### The surface energy, electron affinity and band gap of films that contain hydrogen

The table lists the surface energy, electron affinity and band gap of 7 films that contain hydrogen. All values were calculated with PBE in CP2K.

\begin{tabular}{lrrrrr}
\hline
crystal & crystal structure & film & surface energy (J/m²) & electron affinity (eV) & band gap (eV) \\
\hline
Li2HIO(001) & Pnma & 13.2 Å & 0.2 & 1.978 & 3.79 \\
NaH(001) & rock salt & 12.0 Å & 0.2 & 0.723 & 3.46 \\
Ca2OsH6(111) & Fm-3m & 8.3 Å & 0.5 & 0.984 & 2.77 \\
Rb2KScH6(110) & Fm-3m & 13.0 Å & 0.3 & 1.920 & 2.73 \\
Cs2HF(11-20) & R-3m & 6.6 Å & 0.3 & 0.958 & 2.34 \\
LaH3(110) & Fm-3m & 11.8 Å & 0.6 & 2.210 & 0.79 \\
Ca2HN(11-20) & P-3m1 & 3.5 Å & 0.7 & 0.884 & 0.58 \\
\hline
\end{tabular}

A higher surface energy usually means a smaller band gap in this table. The link is a tendency, not an exact one. An exception appears with Ca2OsH6(111) and Cs2HF(11-20). Of the two, Ca2OsH6(111) has the higher surface energy: 0.5 J/m² versus 0.3 J/m². Its band gap, however, is larger: 2.77 eV versus 2.34 eV. The range of the band gap runs from 0.58 eV for Ca2HN(11-20) to 3.79 eV for Li2HIO(001).